**Results for crystals that contain yttrium: bulk modulus, elastic constant C11, elastic constant C13 and elastic constant C44**

We calculated bulk modulus, elastic constant C11, elastic constant C13 and elastic constant C44 for 7 crystals that contain yttrium. The runs used PET-OMat-S in UPET. Results are in the table.

<table>
<tr><th>crystal</th><th>structure</th><th>bulk modulus (GPa)</th><th>C11 (GPa)</th><th>C13 (GPa)</th><th>C44 (GPa)</th></tr>
<tr><td>YAl3O6</td><td>R3</td><td>182.7</td><td>356</td><td>92.1</td><td>88.66</td></tr>
<tr><td>YScMn2O6</td><td>P-3m1</td><td>161.6</td><td>232</td><td>123.1</td><td>92.39</td></tr>
<tr><td>YCoAgB2</td><td>I-4m2</td><td>150.9</td><td>206</td><td>104.2</td><td>85.40</td></tr>
<tr><td>YTi2N</td><td>P6_3/mmc</td><td>84.6</td><td>148</td><td>36.9</td><td>19.79</td></tr>
<tr><td>Li2YB2C</td><td>I4/mmm</td><td>80.3</td><td>139</td><td>12.0</td><td>26.07</td></tr>
<tr><td>Y3Si2I</td><td>P-3m1</td><td>42.4</td><td>82</td><td>26.2</td><td>29.84</td></tr>
<tr><td>SrY2Si2</td><td>P4mm</td><td>29.1</td><td>64</td><td>21.8</td><td>1.49</td></tr>
</table>

The bulk modulus ranges from 29.1 GPa for SrY2Si2 to 182.7 GPa for YAl3O6. The order by bulk modulus and the order by elastic constant C11 are identical.